## Minimum direct gap, mean nearest-neighbour distance, surface energy and ionisation energy of films with (001) faces

I calculated the minimum direct gap, mean nearest-neighbour distance, surface energy and ionisation energy of 8 films with (001) faces with r2SCAN, using GPAW, and collected the results in the following table.

| crystal | crystal structure | film | minimum direct gap (eV) | mean nearest-neighbour distance (Å) | surface energy (J/m²) | ionisation energy (eV) |
|---|---|---|---|---|---|---|
| SnSe(001) | rock salt | 15.0 Å | 0.24 | 2.84 | 0.196 | 4.00 |
| BaSe(001) | rock salt | 6.7 Å | 2.53 | 3.22 | 0.328 | 4.37 |
| BaO2(001) | I4/mmm | 13.5 Å | 2.74 | 1.89 | 0.344 | 4.58 |
| PbSe(001) | rock salt | 6.2 Å | 1.65 | 2.79 | 0.162 | 4.59 |
| GaAs(001) | Pa-3 | 10.6 Å | 0.92 | 2.40 | 0.545 | 5.06 |
| MgSe(001) | rock salt | 8.2 Å | 3.08 | 2.68 | 0.414 | 5.61 |
| CsI(001) | rock salt | 7.8 Å | 4.61 | 3.83 | 0.079 | 5.67 |
| BiVO4(001) | I4_1/a | 5.8 Å | 3.11 | 1.81 | 0.371 | 7.59 |

When the crystals were compared, those with a higher surface energy mostly had a smaller mean nearest-neighbour distance. This did not hold for BaSe(001) and PbSe(001). The surface energy of BaSe(001) was higher, 0.328 J/m² against 0.162 J/m², yet its mean nearest-neighbour distance was larger, 3.22 Å against 2.79 Å. A second departure from the tendency appeared for GaAs(001) against BiVO4(001). The higher surface energy belonged to GaAs(001) (0.545 J/m², compared with 0.371 J/m² for BiVO4(001)), but the mean nearest-neighbour distance we calculated for GaAs(001) (2.40 Å) is larger than that for BiVO4(001) (1.81 Å). Of all the crystals in the table, GaAs(001) had the highest surface energy (0.545 J/m²), and CsI(001) had the lowest surface energy (0.079 J/m²).